Work function and density of states near the Fermi level calculated for films that contain mercury

The table below gives work function and density of states near the Fermi level for 7 films that contain mercury. All values were obtained from PBE calculations carried out in VASP.

```
crystal           crystal structure                     film  work function (eV)  DOS within 0.2 eV of the Fermi level (states/eV per atom)
Lu3AuHg2Sn3(110)                  –   7 Å, Hg at the surface                 4.2                                                        0.6
SrHg(110)                 CsCl type                    8.5 Å                 2.8                                                        0.9
InHg(11-20)                       –   7 Å, Hg at the surface                 4.0                                                        0.4
NaHg(001)                      Cmcm                    5.4 Å                 2.8                                                        0.4
Ga2Hg(010)                        –  12 Å, Hg at the surface                 4.4                                                        0.6
LaHg(110)                 CsCl type                    8.3 Å                 3.2                                                        1.2
ScAgHg(100)                       –   7 Å, Hg at the surface                 3.9                                                        0.8
```

Within this table, the density of states near the Fermi level and the work function show no clear relation.